**Table of films with (11-20) faces with their electron affinity, ionisation energy and band gap**

Each row of the table belongs to one of 15 films with (11-20) faces and shows its electron affinity, ionisation energy and band gap, as VASP 6.6.1 calculates them with PBEsol.

| crystal | crystal structure | film | electron affinity (eV) | ionisation energy (eV) | band gap (eV) |
|---|---|---|---|---|---|
| Al4C3(11-20) | R-3m | 5.0 Å | 4.460 | 4.7 | 0.2 |
| AlGa3AsP3(11-20) | R3m | 5.8 Å | 5.093 | 5.4 | 0.3 |
| Ga2InP3(11-20) | P3m1 | 5.9 Å | 4.915 | 5.3 | 0.4 |
| GdY2N3(11-20) | P-3m1 | 3.4 Å | 1.870 | 2.5 | 0.6 |
| ZnCdO2(11-20) | – | 8 Å, Cd at the surface | 5.043 | 5.8 | 0.7 |
| GaAs(11-20) | wurtzite | 6.0 Å | 4.529 | 5.3 | 0.8 |
| Cd2PCl(11-20) | P3m1 | 6.4 Å | 4.264 | 5.4 | 1.2 |
| Zn4HgTe2Se3(11-20) | R3m | 8.3 Å | 3.937 | 5.3 | 1.4 |
| Pb2SeS(11-20) | R-3m | 4.3 Å | 3.189 | 4.8 | 1.6 |
| Zn3TeSeS(11-20) | P3m1 | 8.1 Å | 3.643 | 5.5 | 1.9 |
| Al2CO(11-20) | P-6m2 | 8.6 Å | 2.918 | 5.2 | 2.3 |
| Tl3IBr2(11-20) | P-6m2 | 9.1 Å | 2.858 | 5.1 | 2.3 |
| Mg2Zn3S5(11-20) | R3m | 3.9 Å | 3.258 | 6.4 | 3.1 |
| K5Br2Cl3(11-20) | R-3m | 4.5 Å | 1.507 | 5.9 | 4.4 |
| Li2BrF(11-20) | – | 8 Å, F at the surface | 1.485 | 6.4 | 4.9 |

The smallest band gap belongs to Al4C3(11-20) (0.2 eV), the largest band gap to Li2BrF(11-20) (4.9 eV). As a rule, the electron affinity is smaller where the band gap is larger. Zn3TeSeS(11-20) runs against this tendency: its band gap is larger than that of GdY2N3(11-20) (1.9 eV against 0.6 eV), yet its electron affinity is larger (3.643 eV against 1.870 eV).